Crystals of four elements compared by maximum atomic spin moments

The table below gives the maximum atomic spin moments of 17 crystals of four elements, calculated with AM05 in VASP 6.6.1. The crystal structures were relaxed beforehand with a different method, PBEsol. One column is not a result of the calculations at all: the mean atomic mass is given by the formula.

| crystal | max. spin moment of an atom (μB) | mean atomic mass (u) |
|---|---|---|
| InCuSn2O6 (Pmm2) | 0.168 | 51.2 |
| V2SnPbO6 (Fm-3m) | 0.281 | 52.4 |
| TiCuPbH6 (F-43m) | 0.440 | 36.1 |
| TaRuPb2O6 (P4/mmm) | 0.673 | 79.2 |
| Ba2SrRuSe6 (R-3) | 1.083 | 93.7 |
| TiNbV2O8 (Cmm2) | 1.366 | 30.9 |
| Ba2NiMoO6 (Fm-3m) | 1.539 | 52.5 |
| YHf3Mn3Ge6 (P6mm) | 2.051 | 94.2 |
| Mn3Co2PtGe6 (Cmmm) | 2.076 | 76.1 |
| YTa3Mn3Ge6 (P6mm) | 2.117 | 94.8 |
| Mn4Co4CS (P4/mmm) | 2.189 | 50.0 |
| MnFe2Co4Ni5 (Pmmm) | 2.679 | 58.0 |
| LaFe2PbO6 (R32) | 2.686 | 55.4 |
| Ba2MnSiS6 (P-3m1) | 2.791 | 55.0 |
| TiMnCo4Si2 (P4/nmm) | 3.039 | 49.3 |
| TiMnCo4Sn2 (P4/nmm) | 3.256 | 72.0 |
| TiMnCo4Pb2 (P4/nmm) | 3.340 | 94.1 |

If we sort the table by maximum atomic spin moment, TiMnCo4Pb2 comes out on top with 3.340 μB and InCuSn2O6 at the bottom with 0.168 μB. Sorting the table by mean atomic mass does not put the maximum atomic spin moment in any recognisable order.